The table lists 19 crystals that contain lanthanum with their formation energy and band gap. We calculate all values with PBE in the unnamed code.

<table>
<tr><th>crystal</th><th>formation energy (eV/atom)</th><th>band gap (eV)</th></tr>
<tr><td>K2La2ZrSn3O12 (I4mm)</td><td>-2.3667</td><td>2.51</td></tr>
<tr><td>LaMgGa (P-62m)</td><td>-0.4879</td><td>0.00</td></tr>
<tr><td>La2MgIn9 (P-3m1)</td><td>-0.3159</td><td>0.00</td></tr>
<tr><td>LaIrSi3 (I4mm)</td><td>-0.8519</td><td>0.00</td></tr>
<tr><td>NaLaTi4Pb2O12 (P-42m)</td><td>-2.6439</td><td>1.77</td></tr>
<tr><td>La2TiNiS6 (Fm-3m)</td><td>-1.3345</td><td>0.00</td></tr>
<tr><td>La2Hf2O7 (Fd-3m)</td><td>-3.5297</td><td>4.20</td></tr>
<tr><td>LaMn2Si2 (I4/mmm)</td><td>-0.5496</td><td>0.00</td></tr>
<tr><td>La2Fe3Ru3Si4 (P2/m)</td><td>-0.5410</td><td>0.00</td></tr>
<tr><td>LaGa2Ni (Cmmm)</td><td>-0.6292</td><td>0.00</td></tr>
<tr><td>LaAl3Cu (I4mm)</td><td>-0.4868</td><td>0.00</td></tr>
<tr><td>La4Mg3InAg8 (Pm-3m)</td><td>-0.3062</td><td>0.00</td></tr>
<tr><td>LaY3Al4O12 (Im-3m)</td><td>-3.1890</td><td>3.01</td></tr>
<tr><td>Ba2LaSbO6 (R-3)</td><td>-2.5897</td><td>3.85</td></tr>
<tr><td>LaZnNi2Si (I4mm)</td><td>-0.5325</td><td>0.00</td></tr>
<tr><td>LaGaNi2Si (I4mm)</td><td>-0.6582</td><td>0.00</td></tr>
<tr><td>LaYTa2O8 (C2)</td><td>-3.2332</td><td>4.11</td></tr>
<tr><td>SrLaPd4Ge4 (P4/mmm)</td><td>-0.7692</td><td>0.00</td></tr>
<tr><td>La2Zr2O7 (Fd-3m)</td><td>-3.4950</td><td>3.99</td></tr>
</table>

Crystals with a larger band gap mostly have a lower formation energy. NaLaTi4Pb2O12 has a band gap of 1.77 eV and a formation energy of -2.6439 eV/atom. K2La2ZrSn3O12 has a larger band gap, 2.51 eV. Its formation energy, -2.3667 eV/atom, is nonetheless higher. This pair goes against the trend.